### Results for crystals of the WC type: density, lattice parameter c and volume per atom

VASP 6.6.1 was used to calculate density, lattice parameter c and volume per atom at the SCAN level for 21 crystals of the WC type, and the table reports the values obtained.

```
crystal,density (g/cm³),c (Å),volume per atom (Å³)
GaN,7.0,2.65,9.89
TiC,4.6,2.68,10.74
WC,15.8,2.83,10.27
MoN,9.1,2.84,10.05
TaN,15.2,2.88,10.68
WN,16.2,2.89,10.12
MoP,7.4,3.18,14.30
WP,12.5,3.18,14.27
TaP,11.3,3.30,15.55
MoAs,9.0,3.31,15.84
NbP,6.5,3.32,15.88
TaAs,12.5,3.44,17.01
TiTe,7.0,3.63,20.80
FeRu,11.3,3.99,11.56
YTe,6.1,4.04,29.48
HfCu,11.9,4.31,16.82
RhW,16.6,4.40,14.37
RuW,16.5,4.40,14.30
TaCu,13.7,4.57,14.85
TiAl,3.8,4.58,16.54
HfTi,9.6,4.79,19.49
```

The largest lattice parameter c in the table belongs to HfTi (4.79 Å), the smallest to GaN (2.65 Å). The data show a tendency for a larger volume per atom to go with a larger lattice parameter c.

Compare TaAs (volume per atom 17.01 Å³, lattice parameter c 3.44 Å) with TaCu (volume per atom 14.85 Å³, lattice parameter c 4.57 Å). Here the crystal with the larger volume per atom has the smaller lattice parameter c. Going down the group in the series TaN 2.88 Å, TaP 3.30 Å, TaAs 3.44 Å, the lattice parameter c increases monotonically. Of the crystals in the table, 4 contain nitrogen. Their mean lattice parameter c is 2.81 Å, compared with 3.76 Å for the others. WP and RhW have nearly the same volume per atom (14.27 Å³ and 14.37 Å³) but clearly different lattice parameters c (3.18 Å and 4.40 Å).